The table below lists the maximum shift of a host atom and maximum gap near the Fermi level of 14 point defects in crystals that contain hafnium, calculated with PBEsol in GPAW.

| crystal | crystal structure | defect | max. shift of a host atom (Å) | max. gap near the Fermi level (eV) |
|---|---|---|---|---|
| Zr2HfS6 | P-3m1 | S interstitial, cell of 37 atoms | 1.47 | 0.545 |
| Hf2SnS6 | – | Hf vacancy, sheet, cell of 26 atoms | 1.19 | 1.170 |
| HfNbS4 | – | S vacancy (next to 2 Hf and 1 Nb), sheet, cell of 35 atoms | 0.49 | 0.424 |
| HfTeSe | – | Te vacancy, sheet, cell of 35 atoms | 0.39 | 0.355 |
| HfTi3O8 | Cmmm | Ti vacancy (site 1 of 2), cell of 23 atoms | 0.31 | 2.154 |
| ZrHf2TiO8 | P-42m | Hf vacancy, cell of 23 atoms | 0.30 | 3.005 |
| HfSeS | – | Hf vacancy, sheet, cell of 35 atoms | 0.28 | 0.774 |
| HfSiC2 | R3m | C-on-Si antisite, cell of 28 atoms | 0.28 | 0.917 |
| HfSiGe4N8 | C2/m | N vacancy (next to 3 Ge and 1 Hf), cell of 27 atoms | 0.24 | 0.713 |
| HfSi4GeN8 | I-4 | Ge-on-Si antisite, cell of 28 atoms | 0.22 | 2.255 |
| HfGe2N4 | R3m | Ge-on-Hf antisite (6-fold site), cell of 28 atoms | 0.12 | 1.097 |
| ZrHfTi2O8 | Pm | Hf-on-Ti antisite (site 2 of 2), cell of 24 atoms | 0.12 | 3.009 |
| Zr3HfO8 | I-42m | Hf-on-Zr antisite (site 2 of 2), cell of 24 atoms | 0.02 | 4.174 |
| ZrHfO4 | Pmmn | Zr-on-Hf antisite, cell of 48 atoms | 0.02 | 4.130 |

The 4 crystals that contain sulfur had a mean maximum shift of a host atom of 0.86 Å, the others one of 0.20 Å. In most cases, the crystals with the larger maximum shift of a host atom showed the smaller maximum gap near the Fermi level. Comparing the Hf vacancy in Hf2SnS6 with the N vacancy in HfSiGe4N8 gave an exception. The Hf vacancy in Hf2SnS6 had a larger maximum shift of a host atom, 1.19 Å against 0.24 Å, and still a maximum gap near the Fermi level that was larger, 1.170 eV against 0.713 eV.